Listing of density, band gap and lattice parameter a for crystals of space group F-43m that contain silicon

Runs with SCAN in VASP give the density, band gap and lattice parameter a of 8 crystals of space group F-43m that contain silicon shown below.

```
crystal    density (g/cm³)  band gap (eV)  a (Å)
TiSiO4                1.90          4.583   7.89
ZrSiO4                2.19          5.378   8.23
SiGeO4                2.45          5.020   7.65
SnSiO4                2.63          3.705   8.10
HfSiO4                3.32          5.330   8.15
Mg4TiSiO8             3.62          5.167   8.21
ZrSi4GeN8             4.90          3.288   8.08
ZnFeCoSi              7.38          0.000   5.72
```

Of all entries, ZrSiO4 has the largest band gap, 5.378 eV, and ZnFeCoSi the smallest, 0.000 eV. Sorting by band gap roughly sorts by lattice parameter a too: the larger the band gap, the larger the lattice parameter a, on the whole. Compare SiGeO4 with SnSiO4: the band gap of SiGeO4 is larger at 5.020 eV (against 3.705 eV), but its lattice parameter a of 7.65 Å is smaller than the 8.10 Å of SnSiO4. Down one group, the band gap shows no steady trend: TiSiO4 4.583 eV, ZrSiO4 5.378 eV, HfSiO4 5.330 eV.